**Table of maximum atomic spin moment, band gap, lattice parameter a and formation energy for crystals of space group R3 that contain oxygen**

For 9 crystals of space group R3 that contain oxygen, the table gives the maximum atomic spin moment, band gap, lattice parameter a and formation energy. The values come from calculations with r2SCAN, carried out in the unnamed plane-wave code.

```
crystal,max. spin moment of an atom (μB),band gap (eV),a (Å),formation energy (eV/atom)
TiFe2BiO6,3.68,0.000,5.323,-1.92
ZnCuGe2O6,0.68,0.000,4.958,-1.51
ZnCuSn2O6,0.69,0.000,5.292,-1.48
Cu2GeSnO6,0.71,0.000,5.104,-1.27
Ti2MnFeO6,4.00,0.296,5.131,-2.66
LaFe2BiO6,3.93,0.441,5.605,-2.06
Co3TeO6,2.55,0.744,5.185,-1.15
Ti2CoNiO6,2.52,1.410,5.041,-2.47
Gd3GaO6,6.92,4.261,5.677,-3.20
```

Where the maximum atomic spin moment is larger, the lattice parameter a is usually larger too. Ti2MnFeO6 and TiFe2BiO6 form an exception. The maximum atomic spin moment of Ti2MnFeO6 (4.00 μB) is larger than that of TiFe2BiO6 (3.68 μB). Even so, the lattice parameter a of Ti2MnFeO6 (5.131 Å) is smaller than that of TiFe2BiO6 (5.323 Å). Of the crystals in the table, 3 contain copper. Their lattice parameter a averages 5.118 Å, against 5.327 Å for the others.